### Table of effective hole mass and density for crystals of space group Cm

This page collects the effective hole mass and density of 10 crystals of space group Cm, as calculated with PBEsol in VASP 6.6.1.

```
crystal	hole mass (mₑ)	density (g/cm³)
Ta4Nb2O15	2.04	7.12
TaNb5N10	0.54	6.44
Lu2ScNbO7	1.76	6.00
HfSiN2O	1.43	5.92
ZnCdTe2	0.19	5.80
YSc4AlInN7	0.45	5.26
Ga2InAsP2	0.14	4.79
Zn4S3O	0.36	4.51
Al5GaSb2P4	0.28	3.44
Al4GaInP6	0.30	3.13
```

- The density ranges from 3.13 g/cm³ for Al4GaInP6 up to 7.12 g/cm³ for Ta4Nb2O15.
- There is a general tendency here: where the density is higher, the effective hole mass is usually larger as well.
- One exception is ZnCdTe2 against Zn4S3O: ZnCdTe2 has the higher density (5.80 g/cm³ against 4.51 g/cm³), yet its effective hole mass is smaller, at 0.19 mₑ compared with 0.36 mₑ.
- Taking only the 3 crystals that contain phosphorus, the mean density is 3.79 g/cm³. For the others it is 5.86 g/cm³.